The table lists the band gap and ionisation energy of 6 films that contain arsenic, calculated with PBE+D3 in VASP 6.6.1. Prior to these calculations, all structures were relaxed with PBEsol.

| crystal | crystal structure | film | band gap (eV) | ionisation energy (eV) |
|---|---|---|---|---|
| Be5Sn5As4P6(110) | – | 10 Å, As at the surface | 0.285 | 4.9 |
| Ba2CdAs2(100) | Cmc2_1 | 9.1 Å | 0.548 | 3.4 |
| Al4GaAs5(100) | I-4 | 9.0 Å | 0.552 | 4.9 |
| Al3As2P(100) | I-4m2 | 9.9 Å | 0.779 | 5.4 |
| In2AsP(11-20) | R3m | 8.5 Å | 1.098 | 5.0 |
| AlIn4As3P2(100) | I-4m2 | 8.4 Å | 1.151 | 5.1 |

AlIn4As3P2(100) and Be5Sn5As4P6(110) mark the two ends of the band gap range, at 1.151 eV and 0.285 eV respectively. A higher ionisation energy is, for most entries, accompanied by a larger band gap. Compared with Ba2CdAs2(100), Be5Sn5As4P6(110) combines a higher ionisation energy (4.9 eV versus 3.4 eV) with a smaller band gap (0.285 eV versus 0.548 eV), contrary to the tendency stated above.